### Transverse speed of sound, density and Poisson's ratio of crystals that contain indium

The table lists transverse speed of sound, density and Poisson's ratio for 8 crystals that contain indium. All values were calculated with r2SCAN in VASP.

```
crystal,structure,transverse speed of sound (km/s),density (g/cm³),Poisson's ratio
Sc3InN4,C2/m,5.08,5.388,0.22
GaIn3Sb4,Amm2,2.07,5.560,0.28
AlIn3P4,P-43m,2.99,4.236,0.28
In3AsP2,Imm2,2.56,5.005,0.28
In2AsP,Pmn2_1,2.49,5.146,0.28
In2AsP,R3m,2.48,5.142,0.28
In4CuAgAs2Te4,C222,1.87,5.789,0.32
InAu2Sn,P-6m2,1.39,11.572,0.38
```

A higher transverse speed of sound mostly goes with a lower density here. Compare Sc3InN4 (transverse speed of sound 5.08 km/s, density 5.388 g/cm³) with In3AsP2 (transverse speed of sound 2.56 km/s, density 5.005 g/cm³). Sc3InN4 has the higher transverse speed of sound, yet the higher density. A mean density of 4.882 g/cm³ is found for the 4 crystals that contain phosphorus, against 7.077 g/cm³ for the rest.